# Calculated net spin moment per atom and ionisation energy of films that contain fluorine

What follows is a table of 8 films that contain fluorine together with their net spin moment per atom and ionisation energy, each value calculated with r2SCAN in the unnamed code. Before these calculations, the crystal structures had been relaxed with a different method, PBEsol.

| crystal | crystal structure | film | net moment per atom (μB) | ionisation energy (eV) |
|---|---|---|---|---|
| Mn3Co3Cl2F10(100) | – | 10 Å, Cl at the surface | 1.326 | 5.720 |
| RbKRhF6(10-10) | – | 10 Å, Rb at the surface | 0.111 | 5.298 |
| MnCoF4(100) | – | 10 Å, F at the surface | 1.322 | 5.017 |
| Mg3Fe3H2F10(100) | – | 10 Å, H at the surface | 0.667 | 4.674 |
| CsKRhF6(10-10) | – | 10 Å, Cs at the surface | 0.111 | 4.848 |
| MgFeF4(100) | – | 10 Å, F at the surface | 0.667 | 5.027 |
| K2RhF6(10-10) | – | 10 Å, K at the surface | 0.111 | 5.737 |
| CrF3(10-10) | R-3c | 5.7 Å | 0.750 | 6.998 |

The highest ionisation energy in this set belongs to CrF3(10-10) (6.998 eV), and the lowest ionisation energy belongs to Mg3Fe3H2F10(100) (4.674 eV). In this table, ionisation energy and net spin moment per atom show no clear relation to each other. A similar ionisation energy, 5.017 eV for MnCoF4(100) and 5.027 eV for MgFeF4(100), does not lead to a similar net spin moment per atom here: the values are 1.322 μB and 0.667 μB.